## Chlorine vacancies: gap between filled and empty levels and outward shift of the neighbours

Calculations with PBEsol in VASP 6.6.1 gave the gap between filled and empty levels and outward shift of the neighbours listed here. The table holds 10 chlorine vacancies.

| crystal | crystal structure | defect | gap between filled and empty levels (eV) | mean outward shift of neighbours (Å) |
|---|---|---|---|---|
| AgCl | rock salt | Cl vacancy, cell of 31 atoms | 0.00 | −0.720 |
| Na3BrCl2 | I4/mmm | Cl vacancy, cell of 29 atoms | 0.17 | 0.020 |
| CsKCl2 | Cmcm | Cl vacancy (7-fold site), cell of 31 atoms | 0.03 | −0.069 |
| Rb2ZnNiCl6 | P-3m1 | Cl vacancy, cell of 29 atoms | 0.02 | 0.202 |
| Cs2TeCl6 | Fm-3m | Cl vacancy, cell of 35 atoms | 0.52 | −0.229 |
| BiSeCl | Pnma | Cl vacancy, cell of 23 atoms | 0.00 | −0.146 |
| KCl | rock salt | Cl vacancy, cell of 31 atoms | 0.30 | 0.025 |
| Ca2AsCl | P3m1 | Cl vacancy, cell of 35 atoms | 0.30 | 0.020 |
| AlCl3 | – | Cl vacancy, sheet, cell of 31 atoms | 1.15 | −0.013 |
| RbCl | rock salt | Cl vacancy, cell of 31 atoms | 0.15 | 0.034 |

The outward shift of the neighbours ranges from −0.720 Å for the Cl vacancy in AgCl to 0.202 Å for the Cl vacancy in Rb2ZnNiCl6. There is no clear link between gap between filled and empty levels and outward shift of the neighbours in these data.